We calculated the volume per atom and Young's modulus of 14 crystals that contain indium with SevenNet-0, using SevenNet 0.13.0, and list them in the following table.

| crystal | volume per atom (Å³) | Young's modulus (GPa) |
|---|---|---|
| Al3In3SbAs3P2 (P31m) | 26.297 | 60 |
| GaIn3Sb2As2 (P3m1) | 31.448 | 36 |
| Y2Sc6AlInN10 (Pm) | 11.972 | 236 |
| In2AsP (Pmm2) | 27.864 | 58 |
| AlInCdO4 (Imma) | 12.577 | 137 |
| Al3GaIn4N8 (Pm) | 13.363 | 185 |
| ScAl2InN4 (P2/m) | 10.332 | 274 |
| MgIn2Cd2SiO8 (Cm) | 13.153 | 103 |
| Sc2InBN4 (P4/mmm) | 11.340 | 195 |
| Na5In3O4 (I4/mmm) | 17.789 | 48 |
| Lu3InO6 (Pm) | 14.119 | 132 |
| Zn2AlIn3O8 (R-3m) | 12.410 | 148 |
| Ga5InAs6 (R3) | 24.707 | 64 |
| In2NiAgPd (P3m1) | 18.517 | 57 |

In most cases, the higher the Young's modulus, the smaller the volume per atom. Compared with Na5In3O4, Al3In3SbAs3P2 has a higher Young's modulus (60 GPa versus 48 GPa) and yet a larger volume per atom (26.297 Å³ versus 17.789 Å³). The comparison of Al3GaIn4N8 with AlInCdO4 also runs against the tendency. Al3GaIn4N8 has a higher Young's modulus, 185 GPa compared with 137 GPa, while its volume per atom, 13.363 Å³, is larger than that of AlInCdO4, 12.577 Å³.